Computed band gaps for crystals of two elements

For 15 crystals of two elements, the band gaps were calculated with r2SCAN. The calculations were performed with VASP 6.6.1, and the results are collected in the table. The mean atomic mass depends only on the chemical formula and is therefore not a result of the calculations.

```
crystal    structure  band gap (eV)  mean atomic mass (u)
CdS           P4/mmm           0.00                    72
NaH           I4/mmm           4.38                    12
PbTe          I4/mmm           1.07                   167
Os2C3          P-3m1           0.00                    83
CdS               P1           1.62                    72
FeS2            Pa-3           0.95                    40
KF              Imm2           6.94                    29
AlH3            Pnnm           3.97                     8
ZnS         P6_3/mmc           1.95                    49
Al2Tl    cubic Laves           0.00                    86
ZnS        NiAs type           0.81                    49
SrO      zinc blende           2.88                    52
NiSb       NiAs type           0.00                    90
CdTe          I4/mcm           0.00                   120
CaB6           Pm-3m           0.07                    15
```

In general, a larger band gap is accompanied by a lower mean atomic mass. One deviation from the trend is found when PbTe is compared with CdS (P4/mmm): with a larger band gap (1.07 eV against 0.00 eV), PbTe nevertheless has a mean atomic mass that is higher (167 u against 72 u).